# Films that contain palladium: mean nearest-neighbour distance and density of states near the Fermi level

The following table gives the calculated mean nearest-neighbour distance and density of states near the Fermi level for each of 7 films that contain palladium. All values were obtained with rev-vdW-DF2 in CP2K.

| crystal | crystal structure | film | mean nearest-neighbour distance (Å) | DOS within 0.2 eV of the Fermi level (states/eV per atom) |
|---|---|---|---|---|
| HfPdBi(110) | I4mm | 9.6 Å | 2.81 | 0.59 |
| BaPdAs(11-20) | P-6m2 | 10.8 Å | 2.78 | 0.80 |
| PdTe(10-10) | NiAs type | 3.6 Å | 2.77 | 0.64 |
| PdSn(010) | Pnma | 7.9 Å | 2.71 | 0.50 |
| PdTeSe(11-20) | P3m1 | 7.8 Å | 2.60 | 0.60 |
| Ti5Ni3Pd2(010) | – | 10 Å, Pd at the surface | 2.49 | 1.32 |
| PdPtSi2(100) | Pmn2_1 | 7.1 Å | 2.40 | 0.39 |

The density of states near the Fermi level ranges from 0.39 states/eV per atom for PdPtSi2(100) to 1.32 states/eV per atom for Ti5Ni3Pd2(010). For these crystals, knowing the mean nearest-neighbour distance tells us little about the density of states near the Fermi level.